This table collects calculated effective hole masses for 9 crystals that contain selenium, obtained with mBJ as implemented in VASP. Before these calculations, all structures had been relaxed with r2SCAN+D3(BJ). From the formula alone follows the mean atomic mass, so this column is not a calculated result.

| crystal | structure | hole mass (mₑ) | mean atomic mass (u) |
|---|---|---|---|
| Ga8Te2Se3S3 | Cm | 0.5 | 71.63 |
| Al4Se3S | P3m1 | 0.7 | 47.11 |
| In2Se2S | P-3m1 | 0.5 | 83.93 |
| WMoSe3S | Pm | 0.9 | 91.46 |
| Al8Te2Se3S3 | Cm | 0.5 | 50.26 |
| Se2C | Pnma | 1.3 | 56.65 |
| In8Te2Se3S3 | Cm | 0.4 | 94.18 |
| InSbSe3 | R3m | 0.6 | 94.70 |
| HgSe | Pnma | 0.7 | 139.78 |

Sorting the entries by mean atomic mass gives no recognizable pattern in the effective hole mass. Of all entries, Se2C has the largest effective hole mass (1.3 mₑ) and In8Te2Se3S3 the smallest (0.4 mₑ). Taking only the 3 crystals that contain tellurium, the mean effective hole mass comes to 0.5 mₑ. The remaining crystals give 0.8 mₑ. Not all of these crystals need to be makeable, and calculations of this kind do not settle the question. Some exist only on paper.